Computed with r2SCAN (VASP): band gap on the k-point mesh and net spin moment per atom for 15 crystals of space group P-3m1. Geometries come from an earlier relaxation with PBE+U. Zero stands for any gap under 0.1 eV. The mean atomic mass column is taken from the formula, not calculated.

```
crystal       gap on the k-point mesh (eV)  net moment per atom (μB)  mean atomic mass (u)
Sr3V2NiO9                             1.42                      0.13                 37.83
TlFeMo2O8                             1.98                      0.42                 48.34
TiCr2Ag6F18                           0.00                      0.15                 42.26
Ba3V2ZnO9                             1.57                      0.00                 48.22
Sr3TiCr2O9                            0.00                      0.12                 37.25
Ba3Sr2Mn5O15                          0.91                      0.12                 44.08
Li6Ti2CrF18                           0.86                      0.07                 19.68
Na6Ti2MnF18                           3.44                      0.11                 23.35
CsNiW2O8                              0.00                      0.25                 57.27
K4V5O12                               0.16                      0.24                 28.72
K4Na5Fe3F18                           2.20                      0.50                 26.03
Ba3Sr2V4O15                           1.54                      0.00                 42.96
Ba5Ta2V2O15                           1.39                      0.00                 57.93
RbNiMo2O8                             0.00                      0.08                 38.67
K3V2CrO8                              2.29                      0.00                 28.51
```

Averaged over the 4 crystals that contain barium, the net spin moment per atom is 0.03 μB, against 0.19 μB for the rest. The band gap on the k-point mesh says little about the net spin moment per atom here. These results say nothing about whether each crystal can be synthesised, and a few of them exist only on paper.